The table gives the mean nearest-neighbour distance and surface energy of 11 films that contain tantalum, all of which I computed at the PET-MAD-S 1.6 level using UPET.

```
crystal        crystal structure    film  mean nearest-neighbour distance (Å)  surface energy (J/m²)
ScTaC2(11-20)               R-3m   7.9 Å                               2.1612                    3.4
HfTa3(010)                  Cmmm   4.7 Å                               2.7545                    2.3
TaCu(11-20)                 R-3m   5.5 Å                               2.5875                    2.0
TaGe2(11-20)              P6_222   4.1 Å                               2.6114                    1.4
HfTa4C5(100)                C2/m  13.7 Å                               2.1381                    3.7
Ta2Co(101)                I4/mcm   7.7 Å                               2.4885                    3.0
Ta2C(10-10)            CdI2 type  13.5 Å                               2.1545                    3.8
TaN(11-20)               WC type  10.2 Å                               2.1577                    3.3
TaNbC2(110)               P4/mmm   4.5 Å                               2.1761                    1.8
ZrTa4C5(100)                C2/m   4.6 Å                               2.0518                    3.9
Ta3V2C5(001)                Immm   7.7 Å                               2.1067                    3.7
```

Across the table, the mean nearest-neighbour distance and the surface energy broadly move in opposite directions. An exception: HfTa3(010) has a larger mean nearest-neighbour distance than TaNbC2(110) (2.7545 Å against 2.1761 Å), yet its surface energy of 2.3 J/m² is higher than the 1.8 J/m² of TaNbC2(110). I find a similar mean nearest-neighbour distance for Ta2C(10-10) and TaNbC2(110), 2.1545 Å against 2.1761 Å, while the surface energy separates them clearly, 3.8 J/m² against 1.8 J/m².